For this table we took 17 crystals of three elements and ran PBE+D4 calculations in CP2K to get their effective electron mass and band gap. We did not relax the structures in these runs. That had been done beforehand with PBE.

```
crystal	electron mass (mₑ)	band gap (eV)
NaCu7O4 (C2/m)	1.54	0.71
Cs4Br3Cl (Cmmm)	0.33	4.31
Ga2Se2S (P1)	0.16	1.02
Ga3AlN4 (R-3m)	0.26	1.06
Al5GaAs6 (Pmm2)	0.10	1.41
Li2CS3 (C2/m)	0.83	0.61
Al2InSb3 (P3m1)	0.04	0.49
Cd3Br4F2 (I4/mmm)	0.26	1.68
CaZn5O6 (P31m)	0.20	1.17
Li2CO3 (C2/m)	1.73	4.51
K5AgS3 (P-62m)	0.32	1.16
LaAlO3 (cubic perovskite)	0.44	3.28
NaLiS2 (P3m1)	0.42	0.96
Al2CS (R3m)	0.33	0.92
InCu7O4 (C2/m)	0.21	0.47
AlGa5N6 (R3)	0.19	2.09
NaLiS2 (P-6m2)	0.49	1.06
```

Of all the crystals, Li2CO3 had the largest band gap, 4.51 eV, and InCu7O4 had the smallest band gap, 0.47 eV. Knowing the band gap of a crystal in this set told us little about its effective electron mass.